r2SCAN+rVV10 calculations with VASP were performed for 9 crystals that contain potassium, and the resulting band gaps are given in the table. Structural relaxation was performed separately, using PBEsol, before the properties were computed. The values of the mean atomic mass are derived from the composition alone and are not results of the calculations.

```json
[
  {"crystal": "K2CaC2O6", "structure": "R-3m", "band gap (eV)": 5.05, "mean atomic mass (u)": 21.7},
  {"crystal": "KCSN", "structure": "Pbcm", "band gap (eV)": 4.38, "mean atomic mass (u)": 24.3},
  {"crystal": "KNaGa2O4", "structure": "P-1", "band gap (eV)": 3.66, "mean atomic mass (u)": 33.2},
  {"crystal": "KNaGa2O4", "structure": "P1", "band gap (eV)": 3.64, "mean atomic mass (u)": 33.2},
  {"crystal": "K2MnF4", "structure": "I4/mmm", "band gap (eV)": 2.98, "mean atomic mass (u)": 29.9},
  {"crystal": "K2TeBr3Cl3", "structure": "R3m", "band gap (eV)": 2.31, "mean atomic mass (u)": 61.3},
  {"crystal": "K2TaNbO6", "structure": "P4/mmm", "band gap (eV)": 1.97, "mean atomic mass (u)": 44.8},
  {"crystal": "K3Sb", "structure": "P6_3/mmc", "band gap (eV)": 0.78, "mean atomic mass (u)": 59.8},
  {"crystal": "KLiBi2O6", "structure": "R3", "band gap (eV)": 0.45, "mean atomic mass (u)": 56.0}
]
```

A broad inverse correlation between mean atomic mass and band gap is observed, with a higher mean atomic mass mostly going together with a smaller band gap. One counterexample is found in K2TeBr3Cl3, whose mean atomic mass is higher than that of KLiBi2O6 (61.3 u against 56.0 u) while its band gap is larger (2.31 eV against 0.45 eV). The band gaps range from 0.45 eV for KLiBi2O6 to 5.05 eV for K2CaC2O6.